**Mean nearest-neighbour distance and formation energy across a set of crystals of space group C2**

The following table summarises calculated mean nearest-neighbour distance and formation energy for 12 crystals of space group C2, obtained with MACE-MPA-0 in MACE 0.3.16. Of the quantities in the table, the mean atomic mass is the one that follows from the formula rather than from a calculation.

| crystal | mean nearest-neighbour distance (Å) | mean atomic mass (u) | formation energy (eV/atom) |
|---|---|---|---|
| Si2Ge5Sn2Pb | 2.498 | 86 | 0.1087 |
| AgAuSb3 | 2.848 | 134 | 0.0474 |
| AlCuAs2P2 | 2.366 | 50 | -0.0442 |
| Al2Ga2GeSb2Te | 2.558 | 80 | -0.1618 |
| Ge4Se5S3 | 2.312 | 65 | -0.2843 |
| Sn4Pb6Te6Se3S | 3.096 | 138 | -0.4174 |
| Sn3Se2O4 | 2.094 | 64 | -1.0115 |
| Y2Sc4Al3GaIn2N12 | 2.119 | 38 | -1.1022 |
| CdGe2SnO7 | 1.835 | 44 | -1.7194 |
| ZrTiGe4O12 | 1.780 | 35 | -2.3077 |
| ZrSi3O8 | 1.658 | 25 | -2.9994 |
| LaLuTa2O8 | 1.985 | 67 | -3.4199 |

Sorting the crystals by mean nearest-neighbour distance reveals a general tendency for the mean atomic mass to be higher where the mean nearest-neighbour distance is larger. Comparing AlCuAs2P2 with LaLuTa2O8 shows a departure from the tendency: AlCuAs2P2 has the larger mean nearest-neighbour distance (2.366 Å versus 1.985 Å) but the lower mean atomic mass (50 u versus 67 u). At 3.096 Å, the mean nearest-neighbour distance of Sn4Pb6Te6Se3S is largest among these crystals, and at 1.658 Å, that of ZrSi3O8 is smallest.